Computed lattice parameter a, formation energy and density of crystals of space group P3m1 that contain antimony

Below are lattice parameter a, formation energy and density of 13 crystals of space group P3m1 that contain antimony. They come from LDA calculations run in Quantum ESPRESSO 7.5. Volumes from LDA tend to be slightly smaller than measured ones. So the densities come out slightly too high.

| crystal | a (Å) | formation energy (eV/atom) | density (g/cm³) |
|---|---|---|---|
| Ga5InSbN5 | 3.20 | −0.425 | 6.436 |
| Ga2BSb3 | 4.07 | 0.187 | 5.909 |
| GaIn2Sb3 | 4.47 | −0.080 | 5.826 |
| GaInSb2 | 4.42 | −0.079 | 5.815 |
| AlGaInSb3 | 4.38 | −0.102 | 5.354 |
| AlBSbN | 3.38 | −0.325 | 5.109 |
| AlInSbAs | 4.25 | −0.151 | 5.080 |
| Al2GaSbN2 | 3.10 | −0.627 | 5.061 |
| Al2GaSb3 | 4.31 | −0.142 | 4.801 |
| AlGaSbP | 4.04 | −0.264 | 4.385 |
| Al3Sb2N | 3.87 | −0.084 | 4.353 |
| Al3SbN2 | 3.07 | −0.948 | 4.305 |
| Al4Sb3As | 4.22 | −0.197 | 4.237 |

The formation energy and the lattice parameter a tend to rise together. Ga2BSb3 and AlGaInSb3 go against the tendency. The formation energy is higher for Ga2BSb3, at 0.187 eV/atom against −0.102 eV/atom. Its lattice parameter a is still smaller, at 4.07 Å against 4.38 Å. Averaged over the 5 crystals that contain nitrogen, the lattice parameter a is 3.32 Å. The remaining crystals give 4.27 Å. For the lattice parameter a, Al3SbN2 marks the low end of the table and GaIn2Sb3 the high end.